The table lists bulk modulus, mean nearest-neighbour distance, formation energy and longitudinal speed of sound for 8 crystals that contain beryllium. All values were calculated with PET-MAD-S 1.6 in UPET. Whether each crystal can be made is not shown here. Some are purely hypothetical.

| crystal | bulk modulus (GPa) | mean nearest-neighbour distance (Å) | formation energy (eV/atom) | longitudinal speed of sound (km/s) |
|---|---|---|---|---|
| Be2C (antifluorite) | 177.4 | 1.8734 | −0.318 | 13.9 |
| Be6TeS5 (Cm) | 90.7 | 2.1277 | −1.069 | 7.5 |
| Be2GaCuS4 (I-42m) | 88.8 | 2.1714 | −0.982 | 6.6 |
| ZnBeS2 (P3m1) | 83.5 | 2.1648 | −1.092 | 6.5 |
| Zn2BeS3 (P3m1) | 80.2 | 2.2145 | −1.065 | 6.1 |
| HfBeAg2S4 (I-42m) | 66.0 | 2.2722 | −0.913 | 4.0 |
| Be2Cd4Te5Se (Pmm2) | 45.6 | 2.6225 | −0.541 | 3.6 |
| MgBeCd2Te4 (P3m1) | 40.1 | 2.6778 | −0.615 | 3.4 |

No crystal here exceeds Be2C in bulk modulus, at 177.4 GPa. None falls below MgBeCd2Te4, at 40.1 GPa. Sorted by bulk modulus, the crystals stand in exactly the same order as sorted by longitudinal speed of sound. There is no exception. A mean bulk modulus of 58.8 GPa holds for the 3 crystals that contain tellurium. The remaining ones average 99.2 GPa.